Listed below are 14 crystals that contain manganese with their Debye temperature and volume per atom, all calculated with PBEsol in the unnamed code. Some of these crystals exist only on paper. Calculations of this kind cannot show whether all of them can be made.

```
crystal        structure  elastic Debye temperature (K)  volume per atom (Å³)
MgMnC2O6             R-3                            619                 9.683
MnFe           CsCl type                            551                10.656
MnCo2Si          Heusler                            592                10.744
MnNi3         Cu3Au type                            525                10.756
BaSrMn2O6          Fm-3m                            628                11.275
MnCoOsSi           F-43m                            444                11.908
Mn4Co3Pt          P4/mmm                            463                11.963
MnCoIrGe           F-43m                            354                12.711
NbMn2Ge             Ama2                            470                12.894
MnSeO4              Cmcm                            378                13.018
Mn3Cd2Re3Ge4        Cmmm                            353                16.827
MnCd2Re5Ge4         Cmmm                            344                17.439
MnSe              Cmc2_1                            178                23.079
K2Na4MnCl8        I4/mmm                            246                26.272
```

As a rule, though not always, the entries with a higher Debye temperature show a smaller volume per atom. For BaSrMn2O6 (Debye temperature 628 K, volume per atom 11.275 Å³) and MnFe (Debye temperature 551 K, volume per atom 10.656 Å³), the tendency fails: the higher Debye temperature belongs to BaSrMn2O6, yet its volume per atom is larger.